Bulk modulus, volume per atom and elastic constant C33 of crystals of space group R-3

In the table below, 17 crystals of space group R-3 are listed together with their bulk modulus, volume per atom and elastic constant C33, which were calculated with PBEsol using VASP.

```
crystal	bulk modulus (GPa)	volume per atom (Å³)	C33 (GPa)
Al2O3	198.7	9.0	338.8
Al6MoO12	227.9	9.1	359.3
AlGaO3	230.4	9.1	398.3
Al6TeO12	222.6	9.1	339.4
MnZnC2O6	120.8	9.7	139.1
SiSn3O8	234.0	10.1	452.1
TiZnO3	190.7	10.3	261.9
CaZnC2O6	102.7	10.7	113.9
HfZnO3	171.4	11.4	223.3
Na2WSnO6	142.5	11.8	231.1
La2MnCdO6	145.1	12.7	222.2
CaSnO3	131.8	13.4	173.4
LiTaF6	4.6	14.7	41.8
AlGaS3	98.3	17.5	169.5
AlGaSe3	76.3	20.8	129.4
AlInSe3	71.2	22.8	113.4
MgSnSe3	58.7	24.3	82.6
```

A higher elastic constant C33 tends to go with a higher bulk modulus in this table. Na2WSnO6 and HfZnO3 run against this tendency. Although Na2WSnO6 has the higher elastic constant C33 (231.1 GPa, compared with 223.3 GPa for HfZnO3), its bulk modulus of 142.5 GPa is lower than the 171.4 GPa of HfZnO3. The bulk modulus ranges from 4.6 GPa for LiTaF6 to 234.0 GPa for SiSn3O8. A mean bulk modulus of 176.6 GPa is found for the 12 crystals that contain oxygen, compared with 61.8 GPa for the rest.